Below are calculated values of the Fermi velocity and density of states near the Fermi level for 14 crystals of three elements. The method throughout was WC, run in Quantum ESPRESSO. The crystal structures had been relaxed beforehand with PBEsol. No calculation was needed for the mean atomic mass, which is fixed by the formula.

```
crystal           mean Fermi velocity (×10⁵ m/s)  mean atomic mass (u)  DOS within 0.2 eV of the Fermi level (states/eV per atom)
Hf2NiCu (Amm2)                              2.21                 119.8                                                       0.97
BaHfSe2 (R3m)                               2.00                 118.4                                                       0.89
Ni2PdPt (C2/m)                              2.62                 104.7                                                       1.47
Fe2PdPt (Cmmm)                              4.46                 103.3                                                       0.64
InBSb2 (P3m1)                               4.90                  92.3                                                       0.26
TiNbMo2 (Imm2)                              4.41                  83.2                                                       0.84
FeCoPd2 (Pmmm)                              2.78                  81.9                                                       0.97
TaMoN2 (Imm2)                               5.07                  76.2                                                       0.34
InAgS2 (R-3m)                               3.47                  71.7                                                       0.20
Mn2CdCo (F-43m)                             1.56                  70.3                                                       1.09
Co2NiRh (P4/mmm)                            2.83                  69.9                                                       1.30
Co2NiRu (P-6m2)                             2.92                  69.4                                                       1.16
TiTaC2 (R-3m)                               6.81                  63.2                                                       0.29
ZrNbSi2 (Pmmm)                              5.16                  60.1                                                       0.57
```

The highest Fermi velocity in the table belongs to TiTaC2 (6.81 ×10⁵ m/s), and the lowest to Mn2CdCo (1.56 ×10⁵ m/s). By and large, the density of states near the Fermi level falls as the Fermi velocity rises. Crystals whose Fermi velocity is higher tend to have a density of states near the Fermi level that is lower. It does not hold for Co2NiRh against BaHfSe2: Fermi velocity 2.83 ×10⁵ m/s against 2.00 ×10⁵ m/s, but density of states near the Fermi level 1.30 states/eV per atom against 0.89 states/eV per atom, so the density of states near the Fermi level of Co2NiRh is higher. The 4 crystals that contain cobalt have a mean Fermi velocity of 2.52 ×10⁵ m/s, against 4.11 ×10⁵ m/s for the others.